This brief covers 6 crystals that contain gallium. For each, it gives basal-plane lattice thermal conductivity at 300 K and Debye temperature. The values come from PET-MAD-S 1.6 calculations run in UPET 0.3.1.

```
crystal,structure,basal-plane lattice thermal conductivity at 300 K (W/(m K)),elastic Debye temperature (K)
Al2GaInSb4,P-4m2,17.48,237.90
Al2GaIn2As5,R3m,22.44,295.01
AlGa2As3,I-4m2,36.25,338.66
AlGa4As2P3,R3m,33.65,386.28
YGaN2,P-4m2,35.07,389.09
ScGa5N6,P3m1,99.47,560.81
```

The Debye temperature and the basal-plane lattice thermal conductivity at 300 K tend to rise together. Crystals with a higher Debye temperature mostly have a higher basal-plane lattice thermal conductivity at 300 K. Not every pair fits. For AlGa4As2P3, the Debye temperature is 386.28 K, higher than the 338.66 K of AlGa2As3. Its basal-plane lattice thermal conductivity at 300 K of 33.65 W/(m K) is lower than the 36.25 W/(m K) of AlGa2As3. ScGa5N6 has the highest Debye temperature in the table: 560.81 K. Al2GaInSb4 has the lowest: 237.90 K.